We calculate defect formation energy and maximum shift of a host atom for 13 point defects in crystals that contain vanadium with PET-OMat-S, using UPET 0.3.1, and list them below.

| crystal | crystal structure | defect | defect formation energy (eV) | max. shift of a host atom (Å) |
|---|---|---|---|---|
| VMo3N4 | P-3m1 | Mo-on-V antisite, cell of 32 atoms | 1.417 | 0.04 |
| Ta3Nb2VN6 | P3 | Nb vacancy (3-fold site), cell of 35 atoms | 3.352 | 0.07 |
| NbVC2 | P-6m2 | Nb-on-V antisite, cell of 36 atoms | 0.185 | 0.07 |
| Nb2VSi6 | C222 | V-on-Si antisite (next to 2 Nb, 5 Si and 3 V), cell of 36 atoms | 1.168 | 0.09 |
| VNiSi | half-Heusler | Ni interstitial, cell of 25 atoms | 0.177 | 0.09 |
| Ta2V3Mn | R-3m | V vacancy, cell of 23 atoms | 2.995 | 0.10 |
| ZrV | CsCl type | Zr-on-V antisite, cell of 32 atoms | 0.378 | 0.10 |
| V15Ru | Pm-3m | V vacancy (site 4 of 4), cell of 31 atoms | 2.552 | 0.11 |
| V3Ir | Pm-3n | V vacancy, cell of 31 atoms | 3.084 | 0.11 |
| TiVSi4 | P2/c | V vacancy, cell of 23 atoms | 3.478 | 0.12 |
| ZrHfV4 | F-43m | Hf vacancy, cell of 23 atoms | 3.225 | 0.16 |
| TaV2 | cubic Laves | N interstitial, cell of 25 atoms | -1.131 | 0.51 |
| Rb4VS4 | P-43m | V vacancy, cell of 35 atoms | 1.659 | 0.89 |

At the top in defect formation energy stands the V vacancy in TiVSi4 with 3.478 eV, at the bottom the N interstitial in TaV2 with -1.131 eV. In this set, defect formation energies do not follow maximum shifts of a host atom in any clear way. The defect energies use the pure elements as the source and sink of atoms. The defects themselves are neutral.